## Calculated volume per atom, Debye temperature, elastic constant C33 and elastic constant C13 of crystals of space group I-4

Below we give the volume per atom, Debye temperature, elastic constant C33 and elastic constant C13 for 11 crystals of space group I-4, as calculated with PBEsol in GPAW 26.7.0.

| crystal | volume per atom (Å³) | elastic Debye temperature (K) | C33 (GPa) | C13 (GPa) |
|---|---|---|---|---|
| GaAuHg2Te4 | 32.0 | 155 | 60.24 | 42 |
| LiBePS4 | 18.8 | 371 | 49.44 | 31 |
| HfSnS4 | 27.6 | 139 | 29.81 | 14 |
| ZnAgPS4 | 21.4 | 262 | 60.64 | 37 |
| ZnGaInTe4 | 30.9 | 190 | 46.70 | 23 |
| InAsS4 | 25.0 | 196 | 30.47 | 18 |
| Li2ZnSiS4 | 19.2 | 354 | 61.31 | 42 |
| AlPO4 | 15.6 | 406 | 59.05 | 14 |
| TiSnS4 | 25.1 | 199 | 37.62 | 16 |
| ZrSnS4 | 27.6 | 147 | 29.18 | 14 |
| ZnCu2SiS4 | 17.7 | 386 | 122.00 | 76 |

The table spans Debye temperature values between 139 K, for HfSnS4, and 406 K, for AlPO4. A larger volume per atom mostly goes with a lower Debye temperature in this set. The trend does not hold for GaAuHg2Te4 and HfSnS4. Although the volume per atom of GaAuHg2Te4 is larger (32.0 Å³ against 27.6 Å³), its Debye temperature is higher (155 K against 139 K). Along the series TiSnS4 199 K, ZrSnS4 147 K, HfSnS4 139 K, only one element changes, moving down a group, and the Debye temperature falls at each step. For the 3 entries that contain tin, the average Debye temperature comes to 162 K, while the remaining entries average 290 K.

Whether all of these crystals can be prepared remains open from such calculations, since some exist only on paper.